**Computed distance to the site's neighbours and change in volume per atom of selected point defects in crystals that contain zinc**

In the table, calculated values of the distance to the site's neighbours and change in volume per atom are given for 19 point defects in crystals that contain zinc. The calculations were performed with the unnamed plane-wave code at the r2SCAN level.

| crystal | crystal structure | defect | mean distance to neighbours (Å) | change in volume (%) |
|---|---|---|---|---|
| ZnAl2O4 | spinel | As-doped, cell of 28 atoms | 2.12 | 3.6 |
| Mg2ZnO3 | P-3m1 | Cd-doped, cell of 36 atoms | 2.22 | 2.2 |
| MgZn5O6 | P3m1 | F-doped, cell of 36 atoms | 2.17 | 1.7 |
| Zn3Cd2SeS4 | R3m | 25% As | 2.59 | 1.6 |
| TiZnO3 | R-3 | Sb-doped, cell of 40 atoms | 2.01 | 1.5 |
| ZnGaNO | Pca2_1 | Ti-doped, cell of 32 atoms | 1.91 | 1.5 |
| Sc3Zn2InO8 | Cm | Zr-doped, cell of 28 atoms | 2.03 | 1.4 |
| Zn4BeTe2Se3 | Imm2 | Al-doped, cell of 30 atoms | 2.56 | 1.3 |
| ZnTe | zinc blende | Al-doped, cell of 32 atoms | 2.69 | 1.3 |
| ZnCd3Te2S2 | Cmm2 | Ga-doped, cell of 32 atoms | 2.54 | 1.1 |
| ZnSnO3 | R-3 | Ta-doped, cell of 40 atoms | 2.01 | 0.9 |
| Zn3N2 | Ia-3 | Ga-doped, cell of 40 atoms | 1.99 | 0.8 |
| Cu2ZnSnS4 | I-42m | Pd-doped, cell of 40 atoms | 2.39 | 0.7 |
| ZnAg6Si | Pmm2 | Li-doped, cell of 32 atoms | 2.82 | 0.4 |
| ZnCdO2 | P3m1 | Sn-doped, cell of 48 atoms | 2.08 | 0.4 |
| TaZnB4 | Pmmm | 6.25% C | 1.65 | -0.1 |
| Cu2ZnSnSe4 | I-42m | Mg-doped, cell of 40 atoms | 2.55 | -0.7 |
| ZnSnP2 | I-42d | Pd-doped, cell of 32 atoms | 2.34 | -2.1 |
| ZnSe | wurtzite | C-doped, cell of 36 atoms | 2.01 | -3.2 |

Of all entries, Li-doped ZnAg6Si has the largest distance to the site's neighbours and TaZnB4 with 6.25% C the smallest, with 2.82 Å and 1.65 Å respectively. No clear relation between the change in volume per atom and the distance to the site's neighbours is apparent in this table. Averaged over the 3 crystals that contain tellurium, the distance to the site's neighbours is 2.60 Å. For the remaining crystals, the average is 2.18 Å.